The table lists the volume per atom and density of 14 crystals that contain titanium, all calculated with EAM in LAMMPS 22 Jul 2025.

| crystal | structure | volume per atom (Å³) | density (g/cm³) |
|---|---|---|---|
| TiPt8 | I4/mmm | 15.23 | 19.48 |
| TiTaW2 | P-3m1 | 16.73 | 14.80 |
| TiTa3Mo4 | Cmm2 | 16.62 | 12.17 |
| TiTa | R-3m | 17.74 | 10.71 |
| TiTa | P3m1 | 17.75 | 10.70 |
| Ti2TaCo8W | R3m | 12.99 | 9.93 |
| TiMo5 | P2/m | 15.93 | 9.17 |
| TiAg3 | Cu3Au type | 17.30 | 8.92 |
| TiAlMo6 | Pm-3 | 16.40 | 8.23 |
| TiFe3Co2 | Cmmm | 12.19 | 7.57 |
| TiAg | CsCl type | 17.87 | 7.23 |
| TiAl9Ni2Pt3 | R3 | 16.60 | 6.63 |
| TiCu | P4/nmm | 14.85 | 6.23 |
| TiTaAl6 | P4/mmm | 16.79 | 4.83 |

The density spans from 4.83 g/cm³ for TiTaAl6 to 19.48 g/cm³ for TiPt8. Knowing the density of a crystal here says little about its volume per atom.

To obtain density, divide the mean atomic mass by the volume per atom. When these are given in u and Å³, a factor of 1.6605 yields g/cm³. The mean density is 6.56 g/cm³ for the 3 crystals that contain aluminium and 10.63 g/cm³ for the remaining ones.